Calculated band gaps for crystals of space group R3c

Calculations with PW91 in GPAW give the band gaps of 12 crystals of space group R3c. The table collects the results. Each structure had first been relaxed with a different method, PBEsol. Unlike the other columns, the mean atomic mass requires no calculation. The formula determines it.

| crystal | mean atomic mass (u) | band gap (eV) |
|---|---|---|
| RuBiO3 | 71.6 | 0.000 |
| NiBiO3 | 63.1 | 0.000 |
| BiFeO3 | 62.6 | 0.000 |
| GaInO3 | 46.5 | 1.811 |
| NaNbO3 | 32.8 | 2.752 |
| AlBiO3 | 56.8 | 2.881 |
| TiZnO3 | 32.2 | 2.910 |
| ScBiO3 | 60.4 | 3.130 |
| HfZnO3 | 58.4 | 3.652 |
| ZrZnO3 | 40.9 | 3.817 |
| ScGaO3 | 32.5 | 3.973 |
| AlGaO3 | 28.9 | 3.977 |

Going down the group in the series TiZnO3 2.910 eV, ZrZnO3 3.817 eV, HfZnO3 3.652 eV, the band gap changes direction along the way. The band gap and the mean atomic mass tend to move in opposite directions. Where the band gap is larger, the mean atomic mass is mostly lower. HfZnO3 is an exception. Its band gap is larger than that of NaNbO3 (3.652 eV against 2.752 eV). Yet its mean atomic mass, 58.4 u, is higher than that of NaNbO3, 32.8 u. On average, the band gap is 1.202 eV for the 5 crystals that contain bismuth, and 3.270 eV for the rest. In band gap, AlBiO3 and TiZnO3 are nearly alike, at 2.881 eV and 2.910 eV. In mean atomic mass they differ clearly, at 56.8 u and 32.2 u.

We should keep in mind that PW91 usually underestimates band gaps compared with measurement.